**Densities of states near the Fermi level for crystals of space group Cmmm**

The following values are calculated, not measured: densities of states near the Fermi level for 16 crystals of space group Cmmm, obtained with PBEsol in GPAW 26.7.0. The crystal structures had been relaxed with PBE before these calculations. The mean atomic mass follows from the formula alone and was not calculated.

```
crystal     mean atomic mass (u)  DOS within 0.2 eV of the Fermi level (states/eV per atom)
Mn2AlC2                     32.2                                                      0.703
TiAl2                       33.9                                                      0.438
VWO4                        49.8                                                      0.497
GeSnS4                      53.3                                                      0.166
NbWO4                       56.8                                                      0.501
NbSeO                       62.6                                                      0.553
Ga3Ni5                      62.8                                                      0.498
HfSnS4                      70.9                                                      0.088
HfWO4                       71.1                                                      0.734
TaWO4                       71.5                                                      0.508
GeSnSe4                     84.5                                                      0.469
Ta3NbC4                     85.5                                                      0.340
MgCdSn2Se4                  86.3                                                      0.155
LuGa2Pd                    105.2                                                      0.507
GaIn7                      109.2                                                      0.457
Ta3V                       148.4                                                      1.472
```

- The highest density of states near the Fermi level in the table belongs to Ta3V (1.472 states/eV per atom), and the lowest to HfSnS4 (0.088 states/eV per atom).
- Comparing the density of states near the Fermi level with the mean atomic mass across the table, no consistent relation emerges.
- NbWO4 and LuGa2Pd have nearly the same density of states near the Fermi level (0.501 states/eV per atom and 0.507 states/eV per atom), but clearly different mean atomic masses (56.8 u and 105.2 u).